Computed density and volume per atom in crystals that contain iodine

The values in this table were calculated, not taken from elsewhere: density and volume per atom for 13 crystals that contain iodine, from PBE runs in VASP 6.6.1.

```
crystal                    density (g/cm³)  volume per atom (Å³)
OsI (R-3m)                           13.29                  19.8
Ni3I (Cu3Au type)                     9.08                  13.8
CuI (NiAs type)                       6.62                  23.9
Cd2TeI2 (P4/mmm)                      5.53                  36.4
SrI3 (Cu3Au type)                     5.05                  38.5
CdI2 (CdI2 type)                      4.98                  40.7
NbSe2I (P6/mmm)                       4.77                  32.9
TmI4 (F-43m)                          4.76                  47.1
InCdI3 (cubic perovskite)             4.75                  42.5
BaHgI4 (P4mm)                         4.74                  49.4
SrAgI3 (P6/mmm)                       3.47                  55.1
CaTeI3 (P6mm)                         3.30                  55.1
Na2I (P6/mmm)                         2.64                  36.2
```

The density ranged from 2.64 g/cm³ for Na2I up to 13.29 g/cm³ for OsI. There was a general tendency for a higher density to go with a smaller volume per atom.

One exception was TmI4: its density was higher than that of Na2I (4.76 g/cm³ against 2.64 g/cm³), yet its volume per atom was larger (47.1 Å³ against 36.2 Å³). The higher density of TmI4 despite its larger volume per atom came down to atomic mass. Its atoms averaged 135.3 u, while those of Na2I averaged 57.6 u, and density is mean atomic mass divided by volume per atom.